Below you find the electron affinity and minimum direct gap of 20 films that contain hafnium. None of these values were measured. They were calculated with PBEsol in VASP 6.6.1.

| crystal | crystal structure | film | electron affinity (eV) | minimum direct gap (eV) |
|---|---|---|---|---|
| HfNF(110) | half-Heusler | 12.7 Å | 1.859 | 3.43 |
| HfSiO4(100) | Pmn2_1 | 4.5 Å | 3.507 | 3.09 |
| HfTiO4(001) | P-42_1m | 12.3 Å | 2.738 | 2.62 |
| HfSiC2(11-20) | R3m | 8.2 Å | 3.105 | 0.84 |
| Hf2Ti2TeO7(100) | – | 12 Å, Te at the surface | 4.643 | 0.50 |
| SrHf2PbO6(100) | I-42m | 5.7 Å | 1.353 | 3.81 |
| La2MgHfO6(11-20) | – | 11 Å, O at the surface | 2.034 | 3.88 |
| ZrHfSO3(010) | – | 10 Å, S at the surface | 4.636 | 2.40 |
| HfTiSe4(110) | I4_1/amd | 12.5 Å | 5.154 | 0.79 |
| HfSnS4(100) | P2_1 | 12.4 Å | 5.923 | 0.63 |
| Li2HfO3(010) | C2/c | 13.4 Å | 2.377 | 3.13 |
| Hf2N2O(100) | C2/m | 17.7 Å | 2.961 | 2.03 |
| SrHfO3(001) | Pnma | 8.6 Å | 2.213 | 3.60 |
| Cs2HfS3(010) | P2_1/m | 3.9 Å | 2.178 | 2.44 |
| HfCdO3(11-20) | R3c | 8.3 Å | 4.121 | 2.20 |
| Hf3S2O4(100) | – | 8 Å, S at the surface | 5.055 | 1.52 |
| CaHfO2F2(11-20) | R3m | 5.5 Å | 2.621 | 4.59 |
| HfC(110) | zinc blende | 14.1 Å | 3.019 | 0.37 |
| ZrHfS4(010) | P2_1/m | 5.6 Å | 4.306 | 0.73 |
| ZrHfO4(001) | P2/c | 7.9 Å | 2.532 | 3.45 |

- Which crystal has the largest minimum direct gap? The answer is CaHfO2F2(11-20), with 4.59 eV. The smallest minimum direct gap is found for HfC(110), with 0.37 eV.
- A pattern appears when we sort by minimum direct gap. As the minimum direct gap becomes larger, the electron affinity mostly becomes smaller. Some crystals may break the pattern.
- Take Hf3S2O4(100) and HfC(110) as a counterexample. Their minimum direct gap values are 1.52 eV and 0.37 eV. Their electron affinity values are 5.055 eV and 3.019 eV. So Hf3S2O4(100) has the larger minimum direct gap, but its electron affinity is larger.
- Compare ZrHfSO3(010) and Cs2HfS3(010). Their minimum direct gap is almost the same, 2.40 eV and 2.44 eV. Their electron affinity is clearly different, 4.636 eV and 2.178 eV.